Scope: 10 crystals that contain gallium. Quantities: mean nearest-neighbour distance and shear modulus. Method: PET-MAD-S 1.6, run in UPET 0.3.1.

\begin{tabular}{lrrr}
\hline
crystal & structure & mean nearest-neighbour distance (Å) & shear modulus (GPa) \\
\hline
Al9GaIn2N12 & P31m & 1.910 & 106.3 \\
Ga3SbAs2 & Imm2 & 2.488 & 36.8 \\
ScGa4In3N8 & P1 & 1.998 & 72.5 \\
Ca2Ga3Pb3 & P-4m2 & 3.235 & 9.5 \\
GaAlSb2 & R3m & 2.666 & 27.1 \\
GaIn3N4 & P-43m & 2.044 & 64.9 \\
GaIn2AsP2 & P3m1 & 2.474 & 32.8 \\
AlGa2InBiSbAs2 & Pm & 2.539 & 29.4 \\
GaAlSb2 & P3m1 & 2.666 & 29.2 \\
Ga3P2N & P3m1 & 2.155 & 58.1 \\
\hline
\end{tabular}

The shear modulus is highest for Al9GaIn2N12, at 106.3 GPa, and lowest for Ca2Ga3Pb3, at 9.5 GPa. The mean nearest-neighbour distance and the shear modulus tend to move in opposite directions. Where the mean nearest-neighbour distance is larger, the shear modulus is mostly lower.

Ga3SbAs2 departs from the tendency relative to GaIn2AsP2: a larger mean nearest-neighbour distance (2.488 Å against 2.474 Å) with a higher shear modulus (36.8 GPa against 32.8 GPa). For the 4 crystals that contain nitrogen, the mean shear modulus is 75.5 GPa, compared with 27.5 GPa for the others.